# Calculated mean nearest-neighbour distance and density for crystals of three elements

Using UPET 0.3.1 with PET-MAD-S 1.6+D3(BJ), we calculated the mean nearest-neighbour distance and density of 19 crystals of three elements. The table summarises these values.

```
crystal,structure,mean nearest-neighbour distance (Å),density (g/cm³)
SiGeO4,P321,1.66,2.79
SiGeO4,I-4m2,1.78,4.87
Mg3WO6,R-3,1.94,5.45
SrLi4N2,I4_1/amd,2.05,2.51
ZrHf3O8,P-4m2,2.06,9.44
LiRhO2,R-3m,2.08,6.43
Mg3ZnO4,P4/mmm,2.09,4.53
MgAl2C2,P-3m1,2.09,3.01
HfPbN2,P3m1,2.11,8.96
LaSO,Cmce,2.29,5.41
Al3Ga5S8,P3m1,2.32,3.32
ZrNCl,R-3m,2.34,4.48
Mo4Se5S3,Cm,2.45,6.14
Zn2TeSe,P-4m2,2.51,5.58
BaSrF4,P4/mmm,2.55,4.68
In4SbAs3,P-43m,2.66,5.67
NaLi2Sb,Heusler,2.90,3.51
BiSbTe3,R3m,3.06,6.99
Ca3PbI8,P-3m1,3.14,4.58
```

Among these crystals, Ca3PbI8 has the largest mean nearest-neighbour distance, at 3.14 Å, and SiGeO4 (P321) the smallest mean nearest-neighbour distance, at 1.66 Å. For this set of crystals, the density and the mean nearest-neighbour distance vary without any clear link between them. Although Mg3ZnO4 and Ca3PbI8 share nearly the same density, 4.53 g/cm³ and 4.58 g/cm³, they differ clearly in mean nearest-neighbour distance, which is 2.09 Å for Mg3ZnO4 and 3.14 Å for Ca3PbI8.